**Results: volume per atom, maximum zone-centre phonon frequency without LO shift, minimum optical phonon frequency and elastic constant C12 of crystals of space group P-3m1**

Calculated values of volume per atom, maximum zone-centre phonon frequency without LO shift, minimum optical phonon frequency and elastic constant C12 are given for 14 crystals of space group P-3m1. All calculations were carried out in UPET at the PET-OMat-S level.

\begin{tabular}{lrrrr}
\hline
crystal & volume per atom (Å³) & max. phonon at Γ, no LO shift (cm⁻¹) & min. optical phonon at Γ (cm⁻¹) & C12 (GPa) \\
\hline
HfTi2C2N & 10.791 & 664 & 157.48 & 134 \\
Sc2HfN3 & 11.561 & 546 & 134.97 & 107 \\
CoNi2 & 10.777 & 270 & 120.69 & 130 \\
Hf2TaC3 & 12.040 & 650 & 103.00 & 126 \\
NbMo5N6 & 10.219 & 555 & 94.04 & 203 \\
In2CuAu & 21.299 & 198 & 84.40 & 67 \\
FeNi2Ir & 12.301 & 280 & 81.75 & 162 \\
Ta4V6SiSn & 15.496 & 407 & 81.26 & 128 \\
Hf4NbCrN6 & 11.044 & 544 & 69.19 & 153 \\
Ni2Bi3 & 23.106 & 147 & 55.65 & 57 \\
Ni2TeSe & 16.959 & 224 & 38.95 & 92 \\
Sn3TeSe2 & 29.365 & 152 & -35.28 & 25 \\
NaLiHg2Te2 & 28.113 & 138 & -82.59 & 60 \\
B2PN & 7.828 & 753 & -609.72 & 467 \\
\hline
\end{tabular}

In general, the volume per atom is smaller where the maximum zone-centre phonon frequency without LO shift is higher. A counterexample is Hf2TaC3, whose maximum zone-centre phonon frequency without LO shift (650 cm⁻¹) is higher than that of CoNi2 (270 cm⁻¹) but whose volume per atom (12.040 Å³) is larger than the value for CoNi2 (10.777 Å³). A further exception is found for HfTi2C2N and NbMo5N6: HfTi2C2N has the higher maximum zone-centre phonon frequency without LO shift (664 cm⁻¹ against 555 cm⁻¹), yet its volume per atom is larger than that of NbMo5N6 (10.791 Å³ against 10.219 Å³). Imaginary phonon frequencies are listed in the table as negative numbers. Where such a value appears, the structure is not stable in the form given.